## Table of formation energy, band gap and volume per atom for crystals that contain boron

This table holds calculated formation energy, band gap and volume per atom for 9 crystals that contain boron. The method is rMS-RPBEl, the program VASP 6.6.1. The formula alone fixes the mean atomic mass, so it is not a result of the calculations.

```json
[
  {"crystal": "AlBN2", "structure": "P3m1", "formation energy (eV/atom)": -0.8205, "mean atomic mass (u)": 16.5, "band gap (eV)": 4.568, "volume per atom (Å³)": 8.4},
  {"crystal": "ScBN2", "structure": "P3m1", "formation energy (eV/atom)": -0.5216, "mean atomic mass (u)": 20.9, "band gap (eV)": 2.359, "volume per atom (Å³)": 10.5},
  {"crystal": "LiAgB2S4", "structure": "I-4", "formation energy (eV/atom)": -0.4698, "mean atomic mass (u)": 33.1, "band gap (eV)": 2.350, "volume per atom (Å³)": 15.8},
  {"crystal": "Al2BP3", "structure": "Imm2", "formation energy (eV/atom)": -0.4321, "mean atomic mass (u)": 26.3, "band gap (eV)": 1.208, "volume per atom (Å³)": 17.6},
  {"crystal": "GaBN2", "structure": "P3m1", "formation energy (eV/atom)": -0.3104, "mean atomic mass (u)": 27.1, "band gap (eV)": 3.395, "volume per atom (Å³)": 8.7},
  {"crystal": "Ga2BP3", "structure": "Imm2", "formation energy (eV/atom)": -0.2901, "mean atomic mass (u)": 40.5, "band gap (eV)": 1.095, "volume per atom (Å³)": 17.3},
  {"crystal": "In2BP3", "structure": "Imm2", "formation energy (eV/atom)": -0.0566, "mean atomic mass (u)": 55.6, "band gap (eV)": 0.579, "volume per atom (Å³)": 20.5},
  {"crystal": "Ga3InBSb5", "structure": "R3m", "formation energy (eV/atom)": 0.0878, "mean atomic mass (u)": 94.4, "band gap (eV)": 0.000, "volume per atom (Å³)": 28.3},
  {"crystal": "InBN2", "structure": "P3m1", "formation energy (eV/atom)": 0.3352, "mean atomic mass (u)": 38.4, "band gap (eV)": 0.804, "volume per atom (Å³)": 10.7}
]
```

At 4.568 eV, the band gap of AlBN2 is the largest in the table. At 0.000 eV, that of Ga3InBSb5 is the smallest. Band gap and mean atomic mass tend to move in opposite directions, a larger band gap mostly paired with a lower mean atomic mass. LiAgB2S4 and Al2BP3 run against this: LiAgB2S4 has the larger band gap (2.350 eV against 1.208 eV), yet its mean atomic mass is higher (33.1 u against 26.3 u). In the series AlBN2 4.568 eV, GaBN2 3.395 eV, InBN2 0.804 eV, one element moves down its group and the band gap falls at each step.